Minimum direct gaps for a set of crystals of space group Pmm2

Using the unnamed code with HSE06, we obtained the minimum direct gaps of 6 crystals of space group Pmm2, listed below. Before the calculations, the structures were relaxed using PBE. The mean atomic mass is not a calculated result but follows directly from the formula.

```
crystal    minimum direct gap (eV)  mean atomic mass (u)
Si7Sn                        0.955                  39.4
ZrTiSn2O6                    2.833                  47.3
TiSnPb2O6                    3.079                  67.7
ZrTiGe2O6                    3.337                  38.0
ZrSnPb2O6                    3.458                  72.0
HfSnPb2O6                    3.523                  80.8
```

Crystals with a larger minimum direct gap tend to have a higher mean atomic mass as well. The trend does not hold for ZrTiGe2O6 and ZrTiSn2O6. Although ZrTiGe2O6 has the larger minimum direct gap (3.337 eV versus 2.833 eV), its mean atomic mass of 38.0 u is lower than the 47.3 u of ZrTiSn2O6. HfSnPb2O6 shows the largest minimum direct gap in the table, at 3.523 eV, while Si7Sn shows the smallest, at 0.955 eV.